### Survey of crystals of four elements: density of states near the Fermi level, mean nearest-neighbour distance and formation energy

This table gives calculated density of states near the Fermi level, mean nearest-neighbour distance and formation energy for 8 crystals of four elements. The method is r2SCAN, and the program is VASP 6.6.1. The column of mean atomic masses is derived from the formulas rather than computed.

\begin{tabular}{lrrrrr}
\hline
crystal & structure & mean atomic mass (u) & DOS within 0.2 eV of the Fermi level (states/eV per atom) & mean nearest-neighbour distance (Å) & formation energy (eV/atom) \\
\hline
SrCaNb2O6 & I-42m & 41 & 0.3 & 2.1338 & -3.10 \\
NaLaRu2O6 & Imm2 & 46 & 0.3 & 2.0564 & -1.98 \\
Sr2LaZrO6 & Fm-3m & 50 & 0.7 & 2.2885 & -3.08 \\
V2Ru3MoSi3 & Amm2 & 65 & 0.9 & 2.4392 & -0.45 \\
SrAl2InAs & P3m1 & 66 & 0.4 & 2.7898 & -0.37 \\
TaNbCN & Pmm2 & 75 & 0.5 & 2.2423 & -0.85 \\
Hf2NbWC4 & C2/m & 85 & 0.3 & 2.2349 & -0.77 \\
HfTaWC3 & I4mm & 97 & 0.3 & 2.2222 & -0.56 \\
\hline
\end{tabular}

In general, the mean nearest-neighbour distance is larger where the density of states near the Fermi level is higher, though not in every case. The tendency does not hold for Sr2LaZrO6 and SrAl2InAs. The density of states near the Fermi level of Sr2LaZrO6 is higher (0.7 states/eV per atom against 0.4 states/eV per atom), but its mean nearest-neighbour distance is smaller (2.2885 Å against 2.7898 Å).